# Values of Young's modulus, Poisson's ratio, degree of spin polarisation near the Fermi level and elastic constant C44 for crystals that contain titanium

Here you'll find 6 crystals that contain titanium. For each, the Young's modulus, Poisson's ratio, degree of spin polarisation near the Fermi level and elastic constant C44 were calculated with r2SCAN in the unnamed code.

| crystal | structure | Young's modulus (GPa) | Poisson's ratio | degree of spin polarisation (%) | C44 (GPa) |
|---|---|---|---|---|---|
| TiAlRu | I4mm | 236 | 0.27 | 39.95 | 105.5 |
| TiAl2Pt | Heusler | 188 | 0.30 | 81.25 | 92.2 |
| TiCo | CsCl type | 225 | 0.27 | 65.99 | 91.7 |
| TiZn2 | cubic Laves | 194 | 0.23 | 20.21 | 81.3 |
| Ti2VPt | Heusler | 187 | 0.31 | 67.85 | 69.9 |
| TiCrSiC3 | P3m1 | 124 | 0.39 | 92.38 | 9.4 |

On the whole, a higher degree of spin polarisation near the Fermi level goes along with a higher Poisson's ratio in this table. TiAl2Pt and Ti2VPt go against the trend. With 81.25 % against 67.85 %, TiAl2Pt has the higher degree of spin polarisation near the Fermi level, yet its Poisson's ratio of 0.30 is lower than the 0.31 of Ti2VPt. The degree of spin polarisation near the Fermi level ranges from 20.21 % for TiZn2 up to 92.38 % for TiCrSiC3.